Table of mean nearest-neighbour distance, surface energy, work function and density of states near the Fermi level for films with (110) faces

The calculations used LDA as implemented in CP2K. They were carried out for 14 films with (110) faces. The table gives the resulting mean nearest-neighbour distance, surface energy, work function and density of states near the Fermi level.

| crystal | crystal structure | film | mean nearest-neighbour distance (Å) | surface energy (J/m²) | work function (eV) | DOS within 0.2 eV of the Fermi level (states/eV per atom) |
|---|---|---|---|---|---|---|
| MoSi2(110) | I4/mmm | 9.1 Å | 2.5164 | 2.6 | 4.7 | 0.418 |
| YMg(110) | CsCl type | 8.1 Å | 3.1660 | 1.1 | 3.8 | 1.137 |
| Si2Sn(110) | I4_1/amd | 8.7 Å | 2.4633 | 1.2 | 4.8 | 0.493 |
| TiMoSi4(110) | F222 | 8.1 Å | 2.4594 | 2.7 | 4.5 | 0.503 |
| ZrAlC2(110) | P4/mmm | 9.1 Å | 2.1457 | 1.4 | 4.5 | 0.594 |
| CoNiMo2(110) | Pmmm | 8.6 Å | 2.5006 | 3.0 | 5.3 | 0.956 |
| ZrTiSi2Ge2(110) | F222 | 4.3 Å | 2.5235 | 1.5 | 4.5 | 0.507 |
| LaC2(110) | I4/mmm | 8.4 Å | 1.7253 | 0.8 | 2.9 | 0.279 |
| NiSi(110) | Pmmn | 11.0 Å | 2.2810 | 1.2 | 4.9 | 0.214 |
| TiAg(110) | P4/nmm | 4.1 Å | 2.7041 | 1.9 | 4.2 | 1.251 |
| YAl(110) | CsCl type | 7.6 Å | 3.0549 | 1.4 | 4.0 | 1.116 |
| Mo(110) | bcc | 13.4 Å | 2.6447 | 3.4 | 5.1 | 0.788 |
| ZrN(110) | rock salt | 11.4 Å | 2.1942 | 3.1 | 3.2 | 0.397 |
| CoSi2(110) | fluorite | 5.6 Å | 2.2620 | 2.1 | 5.1 | 0.486 |

The density of states near the Fermi level ranges from 0.214 states/eV per atom for NiSi(110) to 1.251 states/eV per atom for TiAg(110). The table shows a tendency. A higher density of states near the Fermi level usually comes with a larger mean nearest-neighbour distance. ZrAlC2(110) does not fit this pattern when set beside MoSi2(110). Its density of states near the Fermi level is higher, 0.594 states/eV per atom against 0.418 states/eV per atom. Its mean nearest-neighbour distance is smaller, 2.1457 Å against 2.5164 Å. Taken together, the 6 crystals that contain silicon average 0.437 states/eV per atom in density of states near the Fermi level. The remaining crystals average 0.815 states/eV per atom.